For 10 crystals that contain strontium, we calculated the band gaps with PBE0@PBE, using GPAW. The results are collected in the table that follows. The atomic positions and cell shapes come from an earlier relaxation with PBE, a different method from the one used for the values themselves. Unlike the other columns, the mean atomic mass requires no calculation of the crystal. The formula alone fixes it. These results say nothing about whether each crystal can be made in practice, and some of the crystals exist only as calculated structures.

<table>
<tr><th>crystal</th><th>structure</th><th>mean atomic mass (u)</th><th>band gap (eV)</th></tr>
<tr><td>Sr2HfGeO6</td><td>Fm-3m</td><td>52.24</td><td>6.679</td></tr>
<tr><td>Sr2ZrHfO6</td><td>I4/m</td><td>54.09</td><td>6.385</td></tr>
<tr><td>BaSrHf2O6</td><td>I-42m</td><td>67.79</td><td>6.338</td></tr>
<tr><td>Ba2SrHf3O9</td><td>P4/mmm</td><td>69.45</td><td>6.062</td></tr>
<tr><td>BaSrZr2O6</td><td>Fm-3m</td><td>50.34</td><td>5.778</td></tr>
<tr><td>BaSrZr2O6</td><td>P4/mmm</td><td>50.34</td><td>5.769</td></tr>
<tr><td>SrZr2PbO6</td><td>Amm2</td><td>57.33</td><td>5.740</td></tr>
<tr><td>SrSb2O6</td><td>P-31m</td><td>47.46</td><td>5.207</td></tr>
<tr><td>BaSrO2</td><td>P4/mmm</td><td>64.24</td><td>4.552</td></tr>
<tr><td>SrIn2SbP</td><td>P6_3mc</td><td>94.00</td><td>0.475</td></tr>
</table>

The band gap does not appear to follow the mean atomic mass in any clear way for this set of crystals.